We calculated the maximum atomic spin moment and density of states near the Fermi level of 6 gallium-doped crystals. The method was HSE06, and the program was the unnamed code. The atomic positions and cells had been relaxed with r2SCAN before these runs.

| crystal | crystal structure | defect | max. spin moment of an atom (μB) | DOS within 0.4 eV of the Fermi level (states/eV per atom) |
|---|---|---|---|---|
| Al6Co3NiRu2 | Pmmm | Ga-doped, cell of 24 atoms | 1.3 | 0.26 |
| Co3Si | P6_3/mmc | Ga-doped, cell of 24 atoms | 1.8 | 0.31 |
| AlFeCo2 | Heusler | Ga-doped, cell of 32 atoms | 3.2 | 0.43 |
| MnCo2Si | Heusler | Ga-doped, cell of 32 atoms | 3.5 | 0.34 |
| Mn5Si3 | P6_3/mcm | Ga-doped, cell of 32 atoms | 3.7 | 0.32 |
| MnPt3 | Cu3Au type | Ga-doped, cell of 32 atoms | 4.4 | 0.51 |

The table shows a trend. When the maximum atomic spin moment is larger, the density of states near the Fermi level is mostly higher too. Among the departures from this tendency is Ga-doped Mn5Si3. Its maximum atomic spin moment of 3.7 μB exceeds the 3.2 μB of Ga-doped AlFeCo2, whereas its density of states near the Fermi level (0.32 states/eV per atom) is lower than the 0.43 states/eV per atom found for Ga-doped AlFeCo2. The density of states near the Fermi level is highest for Ga-doped MnPt3 (0.51 states/eV per atom) and lowest for Ga-doped Al6Co3NiRu2 (0.26 states/eV per atom).